Results for crystals of two elements: maximum zone-centre phonon frequency without LO shift and density

For 11 crystals of two elements, the maximum zone-centre phonon frequency without LO shift and density were calculated with PET-OMAD-S using UPET, and the results are gathered in the following table. Unlike the other columns, the mean atomic mass is not calculated but simply follows from the formula of each crystal.

```
crystal              mean atomic mass (u)  max. phonon at Γ, no LO shift (cm⁻¹)  density (g/cm³)
SrC2 (P-1)                          37.21                               1865.14              3.3
GeO2 (P3_121)                       34.88                                897.86              4.3
Si3C (R3m)                          24.07                                720.54              2.8
Cr3O (P-31c)                        43.00                                494.38              7.2
Si2Ge (Imm2)                        42.93                                475.57              3.4
ScSe (rock salt)                    61.96                                245.52              5.2
AgMo3 (Pm-3n)                       98.93                                229.79             10.7
CaIr2 (cubic Laves)                141.51                                228.52             13.5
Sc2In (P6_3/mmc)                    68.24                                222.31              5.1
IrRu (P4/mmm)                      146.64                                166.69             17.8
La8Te (P-62m)                      137.65                                133.91              6.7
```

Of all the crystals listed, SrC2 shows the highest maximum zone-centre phonon frequency without LO shift (1865.14 cm⁻¹), while the lowest maximum zone-centre phonon frequency without LO shift belongs to La8Te (133.91 cm⁻¹). Looking across the table, the maximum zone-centre phonon frequency without LO shift is mostly lower where the mean atomic mass is higher, even if this does not hold for every pair of crystals. SrC2 runs against this tendency: its mean atomic mass of 37.21 u is higher than that of Si3C (24.07 u), yet its maximum zone-centre phonon frequency without LO shift, 1865.14 cm⁻¹, is higher than the 720.54 cm⁻¹ found for Si3C.